Calculations with r2SCAN, carried out in VASP, provide the maximum shift of a host atom, density of states near the Fermi level, outward shift of the neighbours and defect formation energy of the 7 point defects in crystals that contain tellurium listed below.

```json
[
  {"crystal": "Tl5Te3", "crystal structure": "I4/mcm", "defect": "Tl-on-Te antisite (8-fold site), cell of 32 atoms", "max. shift of a host atom (Å)": 0.41, "DOS within 0.4 eV of the Fermi level (states/eV per atom)": 0.18, "mean outward shift of neighbours (Å)": 0.155, "defect formation energy (eV)": -0.355},
  {"crystal": "GeSb2Te4", "crystal structure": "R-3m", "defect": "Ge-on-Sb antisite, cell of 28 atoms", "max. shift of a host atom (Å)": 0.24, "DOS within 0.4 eV of the Fermi level (states/eV per atom)": 0.40, "mean outward shift of neighbours (Å)": -0.110, "defect formation energy (eV)": -0.002},
  {"crystal": "GaInTe2", "crystal structure": "R-3m", "defect": "Te-on-In antisite, cell of 28 atoms", "max. shift of a host atom (Å)": 0.09, "DOS within 0.4 eV of the Fermi level (states/eV per atom)": 0.41, "mean outward shift of neighbours (Å)": 0.084, "defect formation energy (eV)": 1.094},
  {"crystal": "In2TeSe", "crystal structure": "R-3m", "defect": "Te vacancy, cell of 27 atoms", "max. shift of a host atom (Å)": 0.39, "DOS within 0.4 eV of the Fermi level (states/eV per atom)": 0.33, "mean outward shift of neighbours (Å)": -0.360, "defect formation energy (eV)": 1.216},
  {"crystal": "PtBiTe", "crystal structure": "P2_13", "defect": "Bi-on-Pt antisite, cell of 24 atoms", "max. shift of a host atom (Å)": 0.26, "DOS within 0.4 eV of the Fermi level (states/eV per atom)": 0.38, "mean outward shift of neighbours (Å)": 0.248, "defect formation energy (eV)": 2.235},
  {"crystal": "In2GeTe4", "crystal structure": "–", "defect": "In vacancy, sheet, cell of 27 atoms", "max. shift of a host atom (Å)": 0.39, "DOS within 0.4 eV of the Fermi level (states/eV per atom)": 0.37, "mean outward shift of neighbours (Å)": -0.125, "defect formation energy (eV)": 2.362},
  {"crystal": "RhTe2", "crystal structure": "Pa-3", "defect": "Rh-on-Te antisite, cell of 24 atoms", "max. shift of a host atom (Å)": 0.35, "DOS within 0.4 eV of the Fermi level (states/eV per atom)": 0.63, "mean outward shift of neighbours (Å)": -0.067, "defect formation energy (eV)": 3.170}
]
```

The data indicate that maximum shift of a host atom and density of states near the Fermi level tend to move in opposite directions. A larger maximum shift of a host atom is mostly accompanied by a lower density of states near the Fermi level. This does not hold for the Rh-on-Te antisite in RhTe2 and the Ge-on-Sb antisite in GeSb2Te4. The maximum shift of a host atom is 0.35 Å for the Rh-on-Te antisite in RhTe2 and 0.24 Å for the Ge-on-Sb antisite in GeSb2Te4, whereas the density of states near the Fermi level is 0.63 states/eV per atom for the Rh-on-Te antisite in RhTe2 and 0.40 states/eV per atom for the Ge-on-Sb antisite in GeSb2Te4, so that the density of states near the Fermi level of the Rh-on-Te antisite in RhTe2 is higher. At 0.63 states/eV per atom, the density of states near the Fermi level of the Rh-on-Te antisite in RhTe2 is the highest in this set. That of the Tl-on-Te antisite in Tl5Te3, at 0.18 states/eV per atom, is the lowest.

The defects are neutral, and their energies refer to atoms exchanged with the pure elements.